Computed values: lattice parameter b, formation energy and lattice parameter a of crystals of space group Cc that contain germanium

In this example, the unnamed code and PBEsol were used to calculate the lattice parameter b, formation energy and lattice parameter a for 6 crystals of space group Cc that contain germanium, and the results are collected in the table below.

```
crystal     b (Å)  formation energy (eV/atom)  a (Å)
Ni3PdGe4    10.85                       -0.38   6.97
NiPd3Ge4    11.30                       -0.45   7.07
Si3Ge3N8    13.87                       -0.68   8.02
HfSi3Ge2N8  14.21                       -0.86   8.06
ZrSi3Ge2N8  14.24                       -0.84   8.06
Si3Ge2SnN8  14.13                       -0.59   8.12
```

One trend stands out: when the lattice parameter b is larger, the formation energy is in most cases lower. Exceptions do occur, such as ZrSi3Ge2N8 compared with HfSi3Ge2N8. With 14.24 Å against 14.21 Å, ZrSi3Ge2N8 has the larger lattice parameter b, but its formation energy (-0.84 eV/atom) is higher than that of HfSi3Ge2N8 (-0.86 eV/atom). Among these crystals, Ni3PdGe4 has the highest formation energy (-0.38 eV/atom). The lowest value, -0.86 eV/atom, is found for HfSi3Ge2N8. Whether all of these crystals can be made is not something these calculations show. Some of them exist only on paper.